# Calculated maximum atomic spin moment, distance to the site's neighbours, maximum gap near the Fermi level and change in volume per atom of palladium-doped crystals

In the table, 10 palladium-doped crystals are listed together with their maximum atomic spin moment, distance to the site's neighbours, maximum gap near the Fermi level and change in volume per atom, obtained from r2SCAN calculations performed in the unnamed code.

\begin{tabular}{lrrrrrr}
\hline
crystal & crystal structure & defect & max. spin moment of an atom (μB) & mean distance to neighbours (Å) & max. gap near the Fermi level (eV) & change in volume (\%) \\
\hline
CdSe & wurtzite & Pd-doped, cell of 36 atoms & 0.9 & 2.5339 & 0.2 & -0.947 \\
CdS & zinc blende & Pd-doped, cell of 32 atoms & 0.9 & 2.4249 & 0.6 & -1.086 \\
BiFeO3 & R3c & Pd-doped, cell of 30 atoms & 3.9 & 2.0918 & 0.7 & 0.945 \\
ZnO & zinc blende & Pd-doped, cell of 32 atoms & 1.1 & 2.1525 & 0.9 & 1.510 \\
ZnSe & wurtzite & Pd-doped, cell of 36 atoms & 0.8 & 2.5116 & 1.1 & 0.373 \\
Ta2O5 & Cmmm & Pd-doped, cell of 28 atoms & 0.3 & 1.9634 & 1.1 & -0.564 \\
AlCuO2 & P6\_3/mmc & Pd-doped, cell of 32 atoms & 0.3 & 1.9950 & 1.2 & 0.669 \\
ZnS & wurtzite & Pd-doped, cell of 36 atoms & 0.9 & 2.4058 & 1.7 & 0.398 \\
LaAlO3 & R-3c & Pd-doped, cell of 40 atoms & 0.7 & 2.0522 & 1.8 & 2.785 \\
LiF & rock salt & Pd-doped, cell of 54 atoms & 0.8 & 2.2554 & 3.2 & 4.631 \\
\hline
\end{tabular}

- When the crystals are compared in pairs, the one with the larger change in volume per atom usually also has the larger maximum gap near the Fermi level.
- This does not hold for Pd-doped ZnO compared with Pd-doped ZnS. With a larger change in volume per atom, 1.510 % versus 0.398 %, Pd-doped ZnO nonetheless has a smaller maximum gap near the Fermi level, 0.9 eV versus 1.7 eV.
- Pd-doped BiFeO3 and Pd-doped ZnSe likewise depart from the tendency. The change in volume per atom of Pd-doped BiFeO3 is larger (0.945 % versus 0.373 %), but its maximum gap near the Fermi level of 0.7 eV is smaller than the 1.1 eV obtained for Pd-doped ZnSe.
- Of the crystals listed, Pd-doped LiF has the largest maximum gap near the Fermi level, 3.2 eV, and Pd-doped CdSe has the smallest maximum gap near the Fermi level, 0.2 eV.